**Minimum direct gaps in a set of crystals that contain strontium**

The table below gives the minimum direct gaps of 13 crystals that contain strontium, calculated with MS2 in VASP. Note on method: the structures were relaxed with r2SCAN ahead of, and independently of, the calculations reported here. Of the quantities tabulated, only the mean atomic mass is obtained from the formula rather than calculated.

| crystal | minimum direct gap (eV) | mean atomic mass (u) |
|---|---|---|
| SrCd2As2 (P-3m1) | 0.417 | 92.46 |
| SrCd2P2 (P-3m1) | 1.104 | 74.88 |
| BaSrHf2O6 (P4/mmm) | 4.176 | 67.79 |
| BaSrHf2O6 (Imm2) | 4.117 | 67.79 |
| SrHfO3 (cubic perovskite) | 4.320 | 62.82 |
| SrHfO3 (Cmcm) | 4.226 | 62.82 |
| Sr2ZrHfO6 (P4/mmm) | 4.107 | 54.09 |
| Ba3SrNi4O8 (Imm2) | 1.136 | 53.90 |
| BaSrZr2O6 (Cmcm) | 3.730 | 50.34 |
| BaSrZr2O6 (Cmmm) | 3.731 | 50.34 |
| SrZr2SnO6 (Cmmm) | 2.402 | 48.48 |
| BaSrTi2O6 (P4/mmm) | 2.400 | 41.67 |
| Sr4ZrTi3O12 (Pmmm) | 2.500 | 38.86 |

The largest minimum direct gap in the table belongs to SrHfO3 (cubic perovskite) (4.320 eV). The smallest minimum direct gap belongs to SrCd2As2 (0.417 eV). There is no evident trend linking the minimum direct gap to the mean atomic mass across these entries. The minimum direct gaps of Sr2ZrHfO6 and Ba3SrNi4O8, at 4.107 eV and 1.136 eV, are well apart, even though their mean atomic masses are nearly equal at 54.09 u and 53.90 u. Among the crystals that contain hafnium, 5 in all, the mean minimum direct gap comes to 4.189 eV, whereas the other entries give a mean of 2.177 eV.